All values in the table below are results of calculations with PBEsol in Quantum ESPRESSO. They give the density of states near the Fermi level, mean nearest-neighbour distance and density of 17 crystals that contain tin.

| crystal | structure | DOS within 0.2 eV of the Fermi level (states/eV per atom) | mean nearest-neighbour distance (Å) | density (g/cm³) |
|---|---|---|---|---|
| Ga2CuSnN4 | P-6m2 | 0.20 | 1.98 | 6.50 |
| ZnCdSn2O4 | P4/mmm | 0.18 | 2.38 | 7.21 |
| Si3Sn4C | P3m1 | 0.29 | 2.42 | 4.90 |
| Si3Ge2Sn | P3m1 | 0.10 | 2.43 | 4.18 |
| Si5Sn3 | P3m1 | 0.22 | 2.47 | 4.17 |
| Ge5Sn3 | R3m | 0.12 | 2.55 | 5.49 |
| MgSnAs2 | P3m1 | 0.10 | 2.58 | 4.41 |
| Cu2PdSn | F-43m | 0.31 | 2.66 | 10.04 |
| CuAgPtSn | F-43m | 0.33 | 2.75 | 12.64 |
| CuSn2 | Cmmm | 0.44 | 2.75 | 7.72 |
| HfPtSn | half-Heusler | 0.62 | 2.78 | 12.32 |
| Li2Sn | antifluorite | 0.64 | 2.80 | 3.26 |
| Au2PdSn | Heusler | 0.47 | 2.83 | 14.71 |
| HfSn | P2_13 | 0.84 | 2.91 | 11.25 |
| GeSn5 | F222 | 0.44 | 2.93 | 7.23 |
| Cd3SnTe4 | P4/mmm | 0.28 | 2.99 | 7.19 |
| Sn2Pb | antifluorite | 0.42 | 3.17 | 7.54 |

- The mean nearest-neighbour distance ranges from 1.98 Å for Ga2CuSnN4 to 3.17 Å for Sn2Pb.
- Crystals with a higher density of states near the Fermi level tend to have a larger mean nearest-neighbour distance as well.
- A counterexample is provided by CuSn2 and Cd3SnTe4. The density of states near the Fermi level is 0.44 states/eV per atom for CuSn2 and 0.28 states/eV per atom for Cd3SnTe4, so that of CuSn2 is higher. The mean nearest-neighbour distance is 2.75 Å for CuSn2 and 2.99 Å for Cd3SnTe4, so that of CuSn2 is smaller.

It should be kept in mind that these calculations say nothing about whether all of the crystals can be made. Several of them exist only on paper.